**Screening crystals of space group P2_1/c by minimum direct gaps**

The table below lists the minimum direct gaps of 8 crystals of space group P2_1/c, calculated with PBE in Quantum ESPRESSO 7.5. The atomic positions and cell shapes had already been relaxed with PBEsol, not with the method used for these calculations. Mean atomic masses were not computed in this study but derived from the formulas.

```
crystal	mean atomic mass (u)	minimum direct gap (eV)
KLa2TaO6	59	4.2
Y2Si2O7	31	5.2
TaIrO4	73	0.4
Au2BiS3	117	0.8
LiLa2TaO6	56	4.1
La2YScO6	51	4.3
ZrO2	41	3.7
TaNO	70	2.2
```

On the whole, the higher the mean atomic mass, the smaller the minimum direct gap. Compare KLa2TaO6 and ZrO2. The mean atomic mass of KLa2TaO6 (59 u) is higher than that of ZrO2 (41 u), but the minimum direct gap of KLa2TaO6 (4.2 eV) is larger than that of ZrO2 (3.7 eV). The minimum direct gap ranges from 0.4 eV for TaIrO4 to 5.2 eV for Y2Si2O7.